GPAW 26.7.0 was used to calculate the change in volume per atom, distance to the site's neighbours and maximum gap near the Fermi level of 7 point defects in crystals that contain zinc with PBE, and the results were entered in the table.

| crystal | crystal structure | defect | change in volume (%) | mean distance to neighbours (Å) | max. gap near the Fermi level (eV) |
|---|---|---|---|---|---|
| Mg3ZnO4 | Pm-3m | Ag-doped, cell of 32 atoms | 2.3 | 2.278 | 1.357 |
| Zn4TeSe3 | P-43m | Li-doped, cell of 32 atoms | -0.3 | 2.559 | 1.095 |
| ZnCdSeS | Pmm2 | 25% Al, +2% biaxial strain in the (010) plane | 1.0 | 2.420 | 0.843 |
| ZnS | P3m1 | 12.5% Cl | 4.1 | 2.682 | 0.794 |
| Li4Zn4As3P | P-43m | Te-doped, cell of 24 atoms | 4.9 | 2.814 | 0.479 |
| ZnTe | R3m | 12.5% Cl, +2% biaxial strain in the (111) plane | -0.4 | 2.716 | 0.465 |
| Zn3CdSe2S2 | P3m1 | 16.7% Al | 1.6 | 2.394 | 0.201 |

Between the change in volume per atom and the distance to the site's neighbours, the table revealed no consistent tendency. Te-doped Li4Zn4As3P showed the largest change in volume per atom in the table (4.9 %), while the smallest change in volume per atom, -0.4 %, was found for ZnTe with 12.5% Cl.